## Mean nearest-neighbour distance and bulk modulus of crystals that contain indium

The table covers 18 crystals that contain indium. Its columns give the mean nearest-neighbour distance and bulk modulus, as calculated with PET-MAD-S 1.6+D3(BJ) in UPET.

| crystal | mean nearest-neighbour distance (Å) | bulk modulus (GPa) |
|---|---|---|
| InTe (P-6m2) | 2.82 | 25.6 |
| GaIn3Te4 (Pm) | 2.73 | 25.7 |
| In8Te2Se5S (P3m1) | 2.68 | 27.8 |
| In4TeSeS2 (P3m1) | 2.64 | 29.4 |
| In4Se3S (Pmn2_1) | 2.60 | 29.4 |
| GaInSe2 (P-3m1) | 2.56 | 30.7 |
| GaIn3Se4 (Pm) | 2.57 | 31.1 |
| AlGa2InSe4 (P3m1) | 2.50 | 34.0 |
| ZnIn4CdSe8 (C2) | 2.54 | 34.2 |
| ZnIn2Se4 (Aem2) | 2.51 | 36.5 |
| InP (R-3m) | 2.38 | 62.6 |
| NaIn2AgS4 (C2/m) | 2.67 | 63.0 |
| In4AsP3 (I2_12_12_1) | 2.56 | 64.2 |
| ScInN2 (Pna2_1) | 2.11 | 133.7 |
| Sr2NbInN4 (C2/m) | 2.28 | 155.2 |
| YAl2Ga4InN8 (Pm) | 1.94 | 173.9 |
| Lu2ScInN4 (R3m) | 2.30 | 186.5 |
| Sc2InN3 (Immm) | 2.23 | 198.3 |

- Most crystals with a higher bulk modulus show a smaller mean nearest-neighbour distance.
- The tendency does not hold for NaIn2AgS4 and GaInSe2. The bulk modulus of NaIn2AgS4 is higher: 63.0 GPa against 30.7 GPa. But its mean nearest-neighbour distance is larger: 2.67 Å against 2.56 Å.
- In4AsP3 is another exception. Its bulk modulus of 64.2 GPa is higher than that of AlGa2InSe4 (34.0 GPa), yet its mean nearest-neighbour distance of 2.56 Å is larger than the 2.50 Å of AlGa2InSe4.
- The 5 crystals that contain nitrogen have a mean bulk modulus of 169.5 GPa. The others have a mean of 38.0 GPa.

Not every crystal listed here is known to be possible to make. Calculations of this kind cannot decide this, and some of the crystals exist only on paper.